# Computed density, volume per atom and density of states near the Fermi level, crystals of space group I4/mmm

Calculated values of density, volume per atom and density of states near the Fermi level follow for 8 crystals of space group I4/mmm. Method: PBE. Program: CP2K 2026.2.

| crystal | density (g/cm³) | volume per atom (Å³) | DOS within 0.2 eV of the Fermi level (states/eV per atom) |
|---|---|---|---|
| V2O5 | 2.8 | 15.6 | 0.31 |
| VAl3 | 3.7 | 14.7 | 0.20 |
| YC2 | 4.5 | 14.0 | 0.26 |
| NbAl2 | 4.9 | 16.5 | 0.71 |
| YNi2B2C | 6.1 | 10.9 | 0.50 |
| YRh2Si2 | 7.0 | 16.5 | 0.46 |
| LaPd2Ge2 | 8.2 | 20.1 | 0.54 |
| Cu2Ir | 13.6 | 13.0 | 0.91 |

Knowing the volume per atom of a crystal in this table says little about its density of states near the Fermi level. Of the crystals listed, LaPd2Ge2 has the largest volume per atom (20.1 Å³). The smallest belongs to YNi2B2C (10.9 Å³).

As a rule, PBE overestimates volumes slightly and hence underestimates densities.